**Calculated maximum zone-centre phonon frequency without LO shift and Fermi velocity of crystals of space group R-3m that contain copper**

Listed below are the maximum zone-centre phonon frequency without LO shift and Fermi velocity of 8 crystals of space group R-3m that contain copper, each of them calculated at the PBEsol level with VASP.

```
crystal  max. phonon at Γ, no LO shift (cm⁻¹)  mean Fermi velocity (×10⁵ m/s)
CuSbSe2                                 168.1                             6.4
Cu                                      235.2                            10.2
CuPt                                    244.1                             7.5
CuSbS2                                  265.8                             4.8
CuRu                                    273.5                             4.0
AlCuTe2                                 308.3                             6.0
ZnCuO2                                  448.1                             2.4
TiCuO2                                  682.2                             3.0
```

Of all the crystals listed, Cu shows the highest Fermi velocity (10.2 ×10⁵ m/s), while the lowest Fermi velocity belongs to ZnCuO2 (2.4 ×10⁵ m/s). In most cases, a crystal whose maximum zone-centre phonon frequency without LO shift is higher than that of another has the lower Fermi velocity of the two, though some pairs depart from this pattern. The comparison between Cu and CuSbSe2 does not fit this picture. The maximum zone-centre phonon frequency without LO shift of Cu is 235.2 cm⁻¹, higher than the 168.1 cm⁻¹ of CuSbSe2, but the Fermi velocity of Cu is higher, at 10.2 ×10⁵ m/s compared with 6.4 ×10⁵ m/s.